The table lists the basal-plane Drude plasma energy, c-axis product of resistivity and mean free path and shear modulus of 9 crystals of space group I4mm, calculated with PBEsol in VASP 6.6.1.

\begin{tabular}{lrrr}
\hline
crystal & basal-plane Drude plasma energy (eV) & c-axis product of resistivity and mean free path (×10⁻¹⁶ Ω m²) & shear modulus (GPa) \\
\hline
SrMg2InGe & 4.66 & 42.8 & 32 \\
CaIrSi3 & 4.18 & 13.0 & 47 \\
TiAlRu & 3.06 & 13.7 & 80 \\
AlCoCu & 4.28 & 11.1 & 80 \\
TiAlIr & 2.99 & 13.9 & 81 \\
CoNiCu & 6.23 & 8.1 & 93 \\
NiCuRu & 5.93 & 8.5 & 94 \\
Ti2NbC2N & 6.11 & 8.6 & 209 \\
HfTaNbC3 & 6.31 & 8.6 & 217 \\
\hline
\end{tabular}

C-axis product of resistivity and mean free path and shear modulus are negatively correlated in this set: crystals whose c-axis product of resistivity and mean free path is larger mostly have a lower shear modulus. One exception concerns HfTaNbC3 and CoNiCu. The c-axis product of resistivity and mean free path is larger for HfTaNbC3 (8.6 ×10⁻¹⁶ Ω m²) than for CoNiCu (8.1 ×10⁻¹⁶ Ω m²), whereas the shear modulus is higher for HfTaNbC3 (217 GPa) than for CoNiCu (93 GPa).